Computed maximum atomic spin moment and density of states near the Fermi level for crystals that contain iron

Listed here are maximum atomic spin moment and density of states near the Fermi level for 8 crystals that contain iron. The values were obtained from calculations with LDA in SIESTA. The mean atomic mass was obtained from the formula, not from the calculations.

\begin{tabular}{lrrrr}
\hline
crystal & structure & mean atomic mass (u) & max. spin moment of an atom (μB) & DOS within 0.2 eV of the Fermi level (states/eV per atom) \\
\hline
Fe7W & Im-3m & 72 & 2.3 & 0.651 \\
FeBi2Se4 & R-3m & 113 & 3.4 & 0.757 \\
Fe2B & I4/mcm & 41 & 1.3 & 0.996 \\
Fe2CoNiB2 & Fmm2 & 42 & 1.3 & 1.101 \\
FeNi4 & Immm & 58 & 2.5 & 1.188 \\
Mn2Fe3Co3 & Pmm2 & 57 & 0.6 & 1.208 \\
FeSi & P6\_3/mmc & 42 & 1.0 & 1.261 \\
FeCoNi & C2/m & 58 & 1.9 & 1.452 \\
\hline
\end{tabular}

The maximum atomic spin moment is largest for FeBi2Se4 and smallest for Mn2Fe3Co3, with values of 3.4 μB and 0.6 μB respectively. Where the maximum atomic spin moment is larger, the mean atomic mass is usually higher too. An exception is seen for Fe2B and Mn2Fe3Co3: Fe2B has the larger maximum atomic spin moment of the two (1.3 μB against 0.6 μB), yet its mean atomic mass is lower (41 u against 57 u).